Below are 15 point defects in crystals that contain arsenic. We calculated their maximum gap near the Fermi level, maximum shift of a host atom and outward shift of the neighbours with PBEsol, using the unnamed plane-wave code.

```
crystal      crystal structure                                                                               defect  max. gap near the Fermi level (eV)  max. shift of a host atom (Å)  mean outward shift of neighbours (Å)
Ga2InAsP2                 Imm2                                                         Ga vacancy, cell of 29 atoms                                 0.7                           0.48                                -0.255
LuAsO4                I4_1/amd                                                         Lu vacancy, cell of 47 atoms                                 3.7                           0.19                                 0.104
Zn3CdAs8                  C222                           As vacancy (next to 2 As, 1 Cd and 1 Zn), cell of 23 atoms                                 0.5                           0.71                                -0.113
Al4Ga4As3P5                 Cm                                     As-on-P antisite (site 1 of 5), cell of 32 atoms                                 1.1                           0.08                                 0.056
In3AsP2                   P3m1                                           In vacancy (next to 4 P), cell of 23 atoms                                 0.3                           0.31                                -0.225
LuInAsCl                     –                                           As-on-In antisite, sheet, cell of 36 atoms                                 0.5                           0.28                                 0.109
GaIn2As2P                   Cm                                 As vacancy (next to 1 Ga and 3 In), cell of 35 atoms                                 0.3                           0.52                                -0.216
Al2Ga2As3P               P-4m2                Ga vacancy, +0.5% biaxial strain in the (001) plane, cell of 31 atoms                                 1.0                           0.27                                -0.242
Al4As3P                   Amm2                                     P-on-As antisite (site 2 of 2), cell of 64 atoms                                 1.2                           0.06                                -0.063
Al6Sb3AsP2                Pmm2                                           Al vacancy (site 1 of 6), cell of 23 atoms                                 0.7                           0.20                                -0.050
AlInSbAs                  P3m1                                                  Sb-on-In antisite, cell of 36 atoms                                 0.3                           0.14                                 0.122
Al4GaAsP4                  R3m                                                  As-on-Ga antisite, cell of 70 atoms                                 0.6                           0.14                                 0.135
Al5GaAs6                  Pmm2                                           Al vacancy (site 2 of 3), cell of 23 atoms                                 0.8                           0.35                                -0.247
Al5GaAs3P3                P3m1                                    Ga-on-Al antisite (site 3 of 5), cell of 48 atoms                                 1.2                           0.01                                -0.001
Ga4As3P                   Amm2  As vacancy (site 1 of 2), −1.5% biaxial strain in the (001) plane, cell of 47 atoms                                 0.4                           0.55                                -0.331
```

The As vacancy in Zn3CdAs8 has the largest maximum shift of a host atom in the table, with 0.71 Å. The Ga-on-Al antisite in Al5GaAs3P3 has the smallest maximum shift of a host atom, with 0.01 Å. As a rule, a larger outward shift of the neighbours comes with a smaller maximum shift of a host atom. There may be exceptions.

Not all crystals follow it. The As-on-In antisite in LuInAsCl has a larger outward shift of the neighbours than the P-on-As antisite in Al4As3P, 0.109 Å versus -0.063 Å. Its maximum shift of a host atom, however, is larger: 0.28 Å versus 0.06 Å. The As vacancy in Zn3CdAs8 and the Al vacancy in Al5GaAs6 are also an exception. The As vacancy in Zn3CdAs8 has the larger outward shift of the neighbours (-0.113 Å against -0.247 Å). But its maximum shift of a host atom is larger: 0.71 Å against 0.35 Å. The mean maximum shift of a host atom is 0.16 Å for the 8 crystals that contain aluminium. It is 0.43 Å for the remaining crystals.